The table below lists the density of states near the Fermi level and defect formation energy of 11 point defects in crystals that contain platinum, all calculated with PBEsol in SIESTA 5.4.2.

```
crystal       crystal structure                                                               defect  DOS within 0.4 eV of the Fermi level (states/eV per atom)  defect formation energy (eV)
PdPt3Si4                     Pm                           Si vacancy (site 2 of 4), cell of 31 atoms                                                      0.227                          1.16
CaZrPt6B                   P4mm                                          B vacancy, cell of 35 atoms                                                      0.296                          1.28
PtTeSe                   P2_1/m                                  Se-on-Pt antisite, cell of 24 atoms                                                      0.339                          1.16
HfPtSi2                  Pmn2_1                                  Si-on-Pt antisite, cell of 32 atoms                                                      0.364                          2.36
ZnAgPt2                    Pmmm  Pt vacancy, +1% biaxial strain in the (100) plane, cell of 31 atoms                                                      0.386                          1.58
PtSnTe4                    P2/m                                    Pt interstitial, cell of 25 atoms                                                      0.410                          0.93
In2Pt              antifluorite                                         Pt vacancy, cell of 23 atoms                                                      0.434                          0.50
CuPt                       R-3m                                  Cu-on-Pt antisite, cell of 32 atoms                                                      0.492                          0.03
Ti3Pd3Pt2Si8                 Pm                          Pt vacancy (11-fold site), cell of 31 atoms                                                      0.508                          2.54
Ti2NiPtSi2               Pmn2_1    Ni-on-Si antisite (next to 1 Ni, 3 Pt and 5 Ti), cell of 24 atoms                                                      0.647                          2.22
MnNi9Pt2                   Cmmm                                         Pt vacancy, cell of 23 atoms                                                      1.368                          2.31
```

For this set, the density of states near the Fermi level and the defect formation energy appear to be unrelated. Looking down the density of states near the Fermi level column, the largest value belongs to the Pt vacancy in MnNi9Pt2 (1.368 states/eV per atom) and the smallest to the Si vacancy in PdPt3Si4 (0.227 states/eV per atom).

All defects here are neutral. Their energies refer to atoms exchanged with the pure elements.